**Crystals of space group I-4: elastic constant C12 and lattice parameter a**

What follows are calculated elastic constant C12 and lattice parameter a for 8 crystals of space group I-4. I did the calculations in LAMMPS at the rigid-ion Morse level.

```
crystal     C12 (GPa)   a (Å)
Zn4SiGeO8      109.49  6.9390
Zr2TiSiO8      222.43  4.9075
Mg4SiGeO8       90.57  6.9998
Mg4SiSnO8       80.32  7.0808
MgZn4O5        116.69  7.1879
ZrSiGeSnO8     247.69  4.8339
SiGeSn2O8      320.27  4.8007
Zn4SiSnO8      100.27  7.0474
```

Of all the crystals here, SiGeSn2O8 has the highest elastic constant C12, 320.27 GPa, and Mg4SiSnO8 the lowest elastic constant C12, 80.32 GPa. There is a loose tendency for crystals with a higher elastic constant C12 to have a smaller lattice parameter a. Compare MgZn4O5 with Mg4SiGeO8. The elastic constant C12 of MgZn4O5 is 116.69 GPa, that of Mg4SiGeO8 90.57 GPa, but the lattice parameter a of MgZn4O5, 7.1879 Å, is larger than that of Mg4SiGeO8, 6.9998 Å. The 3 crystals that contain magnesium have a mean elastic constant C12 of 95.86 GPa. For the others it is 200.03 GPa.